# Comparing shear modulus, Poisson's ratio and volume per atom among crystals that contain tin

The table below lists the calculated shear modulus, Poisson's ratio and volume per atom of 6 crystals that contain tin, obtained with HSE06 in the unnamed code.

| crystal | shear modulus (GPa) | Poisson's ratio | volume per atom (Å³) |
|---|---|---|---|
| MgSn3C4N8 (R-3m) | 25.6 | 0.336 | 14.864 |
| InCuSn (half-Heusler) | 24.9 | 0.329 | 21.774 |
| RuSn2 (I4/mcm) | 74.8 | 0.275 | 19.261 |
| Ge5SnN8 (Pm) | 74.8 | 0.319 | 12.966 |
| Zn2Sn (antifluorite) | 9.2 | 0.418 | 21.971 |
| FeSn (CsCl type) | 31.8 | 0.412 | 14.540 |

At one end of the range sits Zn2Sn, with a volume per atom of 21.971 Å³. At the other end is Ge5SnN8, with 12.966 Å³. The shear modulus and the volume per atom tend to run counter to each other, with a higher shear modulus generally accompanied by a smaller volume per atom. RuSn2 does not fit this tendency: its shear modulus is higher than that of FeSn (74.8 GPa against 31.8 GPa), yet its volume per atom is larger (19.261 Å³ against 14.540 Å³).